The table below lists 17 crystals of space group Amm2 together with their band gap, volume per atom, density and lattice parameter b, all of which were calculated with PBE+U in SIESTA 5.4.2.

```
crystal      band gap (eV)  volume per atom (Å³)  density (g/cm³)  b (Å)
Ba2TiSnO6              1.4                  14.2            6.273  5.876
ZrTi3S6O2              0.2                  18.5            3.433  8.366
Zr2HfPb3O9             2.6                  14.9            8.381  5.910
Ta3VO10                2.0                  16.6            5.377  7.077
PbTiO3                 2.1                  12.8            7.837  5.653
Zr2TiPb3O9             2.7                  14.3            7.711  5.829
Ba2ZrTiO6              2.6                  14.4            5.878  5.906
Ba3ZrTiSnO9            2.6                  14.4            6.234  5.876
Mg2CrWO8               2.8                  13.3            4.286  5.716
BaSrZr2O6              3.1                  14.8            5.661  8.334
ZrTi3S5O3              0.0                  18.1            3.383  8.393
Ta3VS10                0.5                  28.2            3.846  8.366
Ba2HfTiO6              2.5                  14.2            6.965  5.879
ZrTiPb2O6              2.3                  14.0            7.705  8.161
Zr2SnPb3O9             2.6                  14.9            7.938  5.899
HfTiPb2O6              2.4                  13.8            8.878  8.148
Mg2CrSO8               2.7                  12.2            2.964  5.408
```

The table suggests that the volume per atom follows the lattice parameter b in the same direction, so that a larger lattice parameter b generally goes along with a larger volume per atom. HfTiPb2O6 and Ba3ZrTiSnO9 run against this tendency. HfTiPb2O6 has the larger lattice parameter b (8.148 Å against 5.876 Å), while its volume per atom of 13.8 Å³ is smaller than the 14.4 Å³ of Ba3ZrTiSnO9. Among the crystals in the table, 4 contain sulfur. Their mean lattice parameter b is 7.633 Å, whereas the mean for the others is 6.482 Å. A close similarity in lattice parameter b does not guarantee one in volume per atom. ZrTi3S5O3 (8.393 Å) and Ta3VS10 (8.366 Å) are a case in point, with a volume per atom of 18.1 Å³ and 28.2 Å³. Calculations of this kind do not show whether all of these crystals can actually be made, and some of them exist only on paper.